# Minimum direct gap and formation energy for a set of crystals that contain oxygen

Each row is one of 12 crystals that contain oxygen. The columns give the minimum direct gap and formation energy. These were calculated in VASP with PBE.

```
crystal               minimum direct gap (eV)  formation energy (eV/atom)
Sr6SiGeO2 (Imm2)                         0.21                     -1.3718
GaInCd2O5 (P6_3/mmc)                     0.28                     -1.3725
In2O3 (Pnma)                             0.35                     -1.3614
MgZn4O5 (R3m)                            0.93                     -1.6740
Mg3CdO4 (P3m1)                           1.21                     -2.2124
Sn2Pb4Bi2O13 (Imm2)                      1.23                     -1.2567
BaSc2SnO6 (R32)                          1.26                     -2.6401
ZrHf2TiO8 (P2/m)                         2.30                     -3.3637
ZrTi2Pb3O9 (Pm)                          2.34                     -2.3849
CaHfSnPbO6 (F-43m)                       3.25                     -2.3526
Sr2I2O (Ibam)                            3.30                     -2.2357
CaHfO2F2 (R3m)                           4.54                     -3.5796
```

The largest value of the formation energy is -1.2567 eV/atom, for Sn2Pb4Bi2O13. The smallest is -3.5796 eV/atom, for CaHfO2F2. Crystals with a higher formation energy mostly have a smaller minimum direct gap. Compare Sn2Pb4Bi2O13 and GaInCd2O5. Sn2Pb4Bi2O13 has a higher formation energy, -1.2567 eV/atom against -1.3725 eV/atom. Yet its minimum direct gap is larger, 1.23 eV against 0.28 eV. Sr2I2O and BaSc2SnO6 are another exception. Sr2I2O has the higher formation energy (-2.2357 eV/atom against -2.6401 eV/atom), but its minimum direct gap is larger: 3.30 eV against 1.26 eV. Calculations like these cannot tell whether every crystal here can be made. Some are known only on paper.